Below are the degree of spin polarisation near the Fermi level, maximum atomic spin moment and Fermi velocity of 6 crystals of four elements. Each value comes from an LDA calculation carried out in GPAW. The calculations use crystal structures that had already been relaxed with another method, PBE.

```
crystal   degree of spin polarisation (%)  max. spin moment of an atom (μB)  mean Fermi velocity (×10⁵ m/s)
CrAlInCu                             14.2                              2.08                             3.6
TiCoCuRu                             48.4                              0.92                             2.1
ZnCoNiSn                              0.4                              0.53                             3.6
TiAlCoIr                              0.0                              0.11                             2.3
MnZnAlCu                             23.7                              2.33                             4.3
AlInCoCu                              5.1                              0.35                             4.3
```

On the whole, the degree of spin polarisation near the Fermi level is higher where the maximum atomic spin moment is larger, although the rule is not strict. CrAlInCu and TiCoCuRu provide a counterexample. The maximum atomic spin moment of CrAlInCu is larger (2.08 μB against 0.92 μB), but the degree of spin polarisation near the Fermi level of CrAlInCu is lower (14.2 % against 48.4 %). The maximum atomic spin moment ranges from 0.11 μB for TiAlCoIr up to 2.33 μB for MnZnAlCu.